Crystals that contain scandium: minimum direct gap, mean nearest-neighbour distance and formation energy

The following table holds calculated minimum direct gap, mean nearest-neighbour distance and formation energy for 10 crystals that contain scandium. SIESTA was used with LDA for all of them.

```
crystal    structure  minimum direct gap (eV)  mean nearest-neighbour distance (Å)  formation energy (eV/atom)
Y2ScAlO6          R3                      4.6                                 2.00                       -3.90
Sc2TaNbO8         P2                      3.7                                 1.94                       -3.69
YSc2InO6          R3                      3.6                                 2.09                       -3.48
Sc2Sn2O7        C2/m                      2.8                                 1.97                       -2.67
Sc2AlInN4       P3m1                      2.0                                 2.01                       -1.60
ScCrO3           R3c                      1.3                                 1.95                       -3.23
LiScS2         P-6m2                      0.8                                 2.48                       -1.82
ScGaSb2         P3m1                      0.8                                 2.68                       -0.19
Sc2InN3       I4/mmm                      0.4                                 2.20                       -1.74
YSc2AlN4          P1                      0.4                                 2.10                       -2.17
```

Crystals with a higher formation energy mostly have a smaller minimum direct gap. An exception is Sc2AlInN4. Its formation energy of -1.60 eV/atom is higher than the -2.17 eV/atom of YSc2AlN4. Its minimum direct gap of 2.0 eV is larger than the 0.4 eV of YSc2AlN4. ScGaSb2 and Sc2InN3 also depart from the tendency: ScGaSb2 has the higher formation energy (-0.19 eV/atom against -1.74 eV/atom), yet its minimum direct gap is larger (0.8 eV against 0.4 eV). No crystal in the table has a formation energy above that of ScGaSb2, which is -0.19 eV/atom. No crystal has one below that of Y2ScAlO6, which is -3.90 eV/atom. These calculations do not settle whether each crystal can be made. Several may exist only on paper.